# Computed energy above the bulk, ionisation energy and electron affinity for a set of sheets that contain tungsten

The energy above the bulk, ionisation energy and electron affinity given below for 8 sheets that contain tungsten were obtained from rVV10 calculations performed with VASP 6.6.1.

| crystal | form | energy above the bulk (J/m²) | ionisation energy (eV) | electron affinity (eV) |
|---|---|---|---|---|
| WTe2 | single layer | 0.45 | 4.823 | 3.80 |
| WMoTe4 | 4 layers | 0.48 | 4.835 | 4.00 |
| WMoTe3S | 2 layers | 0.48 | 5.234 | 4.27 |
| WMoSe4 | single layer | 0.46 | 5.336 | 3.93 |
| W2MoS6 | single layer | 0.47 | 5.903 | 4.21 |
| ZnWO4 | 2 layers | 0.46 | 7.680 | 4.50 |
| WMoO6 | 2 layers | 0.48 | 8.862 | 7.59 |
| HfW2O8 | 3 layers | 0.58 | 9.046 | 5.41 |

There is a broad tendency for the electron affinity to increase with the energy above the bulk: entries with a higher energy above the bulk mostly show a larger electron affinity. WMoTe4 and ZnWO4 depart from this trend: WMoTe4 has the higher energy above the bulk (0.48 J/m² against 0.46 J/m²), yet its electron affinity is smaller (4.00 eV against 4.50 eV). Of the crystals listed, 3 contain oxygen. Their energy above the bulk averages 0.51 J/m², whereas the remaining crystals average 0.47 J/m².